The table below lists the formation energy, elastic constant C13 and elastic constant C33 of 14 crystals of space group I4/mmm. I calculated all values with PET-MAD-S 1.6 in UPET 0.3.1.

| crystal | formation energy (eV/atom) | C13 (GPa) | C33 (GPa) |
|---|---|---|---|
| K5Ba2Sb3 | -0.807 | 8.97 | 20.9 |
| Cd3Br4F2 | -1.442 | 11.78 | 105.2 |
| K2Na3F5 | -2.906 | 15.66 | 92.2 |
| Ba2HfSe4 | -2.056 | 26.59 | 93.8 |
| Ag3Cl2F | -0.806 | 39.43 | 85.9 |
| Zr2HfCN2 | -1.728 | 69.10 | 478.2 |
| Ti6Ta | 0.108 | 83.28 | 139.5 |
| WSi2 | -0.312 | 89.94 | 490.6 |
| V4Ag5 | 0.233 | 95.92 | 164.7 |
| NbV2Mo2C5 | -0.305 | 107.93 | 563.3 |
| TaPd8 | -0.344 | 142.07 | 223.0 |
| Pd3Mo | -0.021 | 146.22 | 258.8 |
| Ta3NbRu4 | -0.330 | 169.71 | 247.7 |
| Pt4Ru | 0.004 | 189.34 | 313.3 |

I find the highest formation energy for V4Ag5, 0.233 eV/atom, and the lowest for K2Na3F5, -2.906 eV/atom. Crystals with a higher elastic constant C13 mostly have a higher formation energy as well. Compare Ta3NbRu4 with Ti6Ta. Although Ta3NbRu4 has the higher elastic constant C13, 169.71 GPa against 83.28 GPa, its formation energy of -0.330 eV/atom is lower than that of Ti6Ta, 0.108 eV/atom. Another case I want to point out involves Ba2HfSe4 and K5Ba2Sb3. I obtain an elastic constant C13 of 26.59 GPa for Ba2HfSe4 and 8.97 GPa for K5Ba2Sb3, so Ba2HfSe4 has the higher elastic constant C13. The formation energy of Ba2HfSe4, however, is lower, with -2.056 eV/atom for Ba2HfSe4 against -0.807 eV/atom for K5Ba2Sb3. Averaged over the 3 crystals that contain fluorine, the formation energy is -1.718 eV/atom, compared with -0.505 eV/atom for the remaining crystals.